Each of the 8 crystals of space group R3m in the table has its transverse speed of sound, elastic constant C12 and lattice parameter a from a calculation with PET-MAD-S 1.6+D3(BJ), run in UPET.

| crystal | transverse speed of sound (km/s) | C12 (GPa) | a (Å) |
|---|---|---|---|
| ZrSiC2 | 3.66 | 76.07 | 3.31 |
| Sc4GaN5 | 3.59 | 107.18 | 3.38 |
| ZnAlPS | 3.58 | 50.36 | 3.83 |
| AlGa3TlAs5 | 2.47 | 37.49 | 4.06 |
| In5As3P2 | 2.21 | 43.87 | 4.24 |
| Zn2Cd2SeS3 | 2.09 | 47.68 | 4.00 |
| ZnCdAsI | 1.49 | 38.92 | 4.42 |
| Cd3Hg2Te5 | 1.23 | 33.63 | 4.61 |

Crystals with a higher elastic constant C12 mostly have a smaller lattice parameter a. Compare Sc4GaN5 with ZrSiC2: a higher elastic constant C12 for Sc4GaN5 (107.18 GPa against 76.07 GPa) comes with a larger lattice parameter a (3.38 Å against 3.31 Å). Sc4GaN5 has the highest elastic constant C12 in the table, 107.18 GPa, and Cd3Hg2Te5 has the lowest, at 33.63 GPa. A mean elastic constant C12 of 40.08 GPa holds for the 3 crystals that contain cadmium, against 62.99 GPa for the rest.